The table below lists the density and band gap of 10 crystals that contain aluminium. All values were calculated with PBE in Quantum ESPRESSO 7.5.

```
crystal             density (g/cm³)  band gap (eV)
NbAlCoNi (P4mm)               7.582            0.0
Al2Ga2SbN3 (P3m1)             4.802            0.0
Al2Cu3Ag3 (R-3m)              7.866            0.0
TiTaAl2 (Pmmm)                7.128            0.0
LiAl2Ir (Heusler)             7.625            0.0
Al2GaAs3 (P3m1)               4.085            0.9
AlSb (zinc blende)            4.102            1.2
Nb3AlGa2N8 (Pm)               4.670            1.6
LiAlC (P6_3/mmc)              2.099            1.8
Al3NO3 (R-3m)                 3.617            4.0
```

The band gap mostly runs against the density, so that a higher density tends to come with a smaller band gap. This does not hold for Nb3AlGa2N8 and Al2GaAs3. Although Nb3AlGa2N8 has the higher density of the two (4.670 g/cm³ against 4.085 g/cm³), its band gap is larger, at 1.6 eV against 0.9 eV. Taken together, the 3 crystals in the table that contain nitrogen have a mean band gap of 1.9 eV. For the other crystals, the mean is 0.6 eV.